Table of distance to the site's neighbours, change in volume per atom and substitution energy for germanium-doped crystals that contain antimony

Calculations with PET-OMAD-S in UPET give the distance to the site's neighbours, change in volume per atom and substitution energy of 10 germanium-doped crystals that contain antimony. The table collects the results.

| crystal | crystal structure | defect | mean distance to neighbours (Å) | change in volume (%) | substitution energy (eV) |
|---|---|---|---|---|---|
| B2SbAs | P-4m2 | Ge-doped, cell of 32 atoms | 2.086 | -1.7 | -0.281 |
| K2AgBiSb2 | P-4m2 | Ge-doped, cell of 24 atoms | 2.723 | -2.0 | -0.231 |
| Hf2GaSb3 | P-4m2 | Ge-doped, cell of 24 atoms | 2.852 | 0.1 | -0.051 |
| BiSb3 | R3m | Ge-doped, cell of 28 atoms | 2.997 | -1.2 | 0.265 |
| In3Sb2As | P-3m1 | Ge-doped, cell of 24 atoms | 2.851 | -0.6 | 0.498 |
| Al4Sb3As | P-43m | Ge-doped, cell of 32 atoms | 2.456 | -1.1 | 0.668 |
| In3SbAs2 | Pm | Ge-doped, cell of 24 atoms | 2.603 | -1.6 | 0.677 |
| La5Sb3 | P6_3/mcm | Ge-doped, cell of 32 atoms | 3.400 | -0.7 | 0.696 |
| AlGaSbAs | R3m | Ge-doped, +0.8% biaxial strain in the (0001) plane, cell of 28 atoms | 2.488 | 0.1 | 1.023 |
| Al4SbAs2P | P-42m | Ge-doped, cell of 32 atoms | 2.455 | 1.1 | 1.612 |

Of all entries, Ge-doped Al4SbAs2P has the largest change in volume per atom (1.1 %). At the other end stands Ge-doped K2AgBiSb2, with -2.0 %. Crystals with a larger change in volume per atom tend to have a higher substitution energy as well. The rule is not strict.

Not every pair follows this. Ge-doped Hf2GaSb3 has a change in volume per atom of 0.1 %, and Ge-doped In3SbAs2 one of -1.6 %. The substitution energy of Ge-doped Hf2GaSb3 is lower, however, at -0.051 eV compared with 0.677 eV. The mean change in volume per atom is 0.0 % among the 3 crystals that contain aluminium. It is -1.1 % among all other entries.